All values in the table are calculated. They cover the density and lattice parameter a of 12 crystals of space group Pmm2 and come from r2SCAN runs in the unnamed code.

```json
[
  {"crystal": "TiTaMo2Si4", "density (g/cm³)": 7.350, "a (Å)": 3.0164},
  {"crystal": "ZrSnPb2O6", "density (g/cm³)": 8.419, "a (Å)": 4.1330},
  {"crystal": "Ti3WSi4", "density (g/cm³)": 6.200, "a (Å)": 3.0023},
  {"crystal": "TiTaW2Si4", "density (g/cm³)": 9.768, "a (Å)": 3.0210},
  {"crystal": "ZnBeTeSe", "density (g/cm³)": 5.151, "a (Å)": 3.9772},
  {"crystal": "BaTi2PbO6", "density (g/cm³)": 6.968, "a (Å)": 3.9314},
  {"crystal": "Cu3Ag3Sn2", "density (g/cm³)": 9.414, "a (Å)": 4.5074},
  {"crystal": "BaPbNCl", "density (g/cm³)": 5.985, "a (Å)": 3.8006},
  {"crystal": "BaSrTi2O6", "density (g/cm³)": 5.549, "a (Å)": 3.9319},
  {"crystal": "In2SbAs", "density (g/cm³)": 5.573, "a (Å)": 4.4772},
  {"crystal": "Ti3MoSi4", "density (g/cm³)": 4.960, "a (Å)": 3.0085},
  {"crystal": "Zr4Ti3SnO16", "density (g/cm³)": 5.140, "a (Å)": 3.1496}
]
```

In this table there is no clear relation between lattice parameter a and density. Splitting the table, the 4 crystals that contain silicon give a mean lattice parameter a of 3.0120 Å, the remainder 3.9885 Å. The lattice parameter a hardly separates Ti3WSi4 (3.0023 Å) from TiTaW2Si4 (3.0210 Å), yet their densities are 6.200 g/cm³ and 9.768 g/cm³.